### Crystals that contain molybdenum and their calculated minimum optical phonon frequency, maximum zone-centre phonon frequency without LO shift, Poisson's ratio and volume per atom

For 6 crystals that contain molybdenum, the minimum optical phonon frequency, maximum zone-centre phonon frequency without LO shift, Poisson's ratio and volume per atom were calculated with PET-OMAD-S+D3(BJ), using UPET 0.3.1, and are collected in the table that follows.

```json
[
  {"crystal": "WMoO4 (Cm)", "min. optical phonon at Γ (cm⁻¹)": 191, "max. phonon at Γ, no LO shift (cm⁻¹)": 698, "Poisson's ratio": 0.258, "volume per atom (Å³)": 11.20},
  {"crystal": "Mo4Te2Se5S (Pm)", "min. optical phonon at Γ (cm⁻¹)": 33, "max. phonon at Γ, no LO shift (cm⁻¹)": 395, "Poisson's ratio": 0.242, "volume per atom (Å³)": 19.35},
  {"crystal": "W2MoSi6 (C222)", "min. optical phonon at Γ (cm⁻¹)": 151, "max. phonon at Γ, no LO shift (cm⁻¹)": 432, "Poisson's ratio": 0.231, "volume per atom (Å³)": 12.87},
  {"crystal": "Mo4TeSe4S3 (Pm)", "min. optical phonon at Γ (cm⁻¹)": 33, "max. phonon at Γ, no LO shift (cm⁻¹)": 428, "Poisson's ratio": 0.250, "volume per atom (Å³)": 18.23},
  {"crystal": "MoTeSe (Cm)", "min. optical phonon at Γ (cm⁻¹)": 32, "max. phonon at Γ, no LO shift (cm⁻¹)": 326, "Poisson's ratio": 0.243, "volume per atom (Å³)": 20.81},
  {"crystal": "MoTeSe (P6_3mc)", "min. optical phonon at Γ (cm⁻¹)": 38, "max. phonon at Γ, no LO shift (cm⁻¹)": 328, "Poisson's ratio": 0.254, "volume per atom (Å³)": 20.60}
]
```

A sorting of these crystals by volume per atom reproduces, in reverse, the sorting by maximum zone-centre phonon frequency without LO shift. The largest volume per atom in the table belongs to MoTeSe (Cm) (20.81 Å³), the smallest to WMoO4 (11.20 Å³).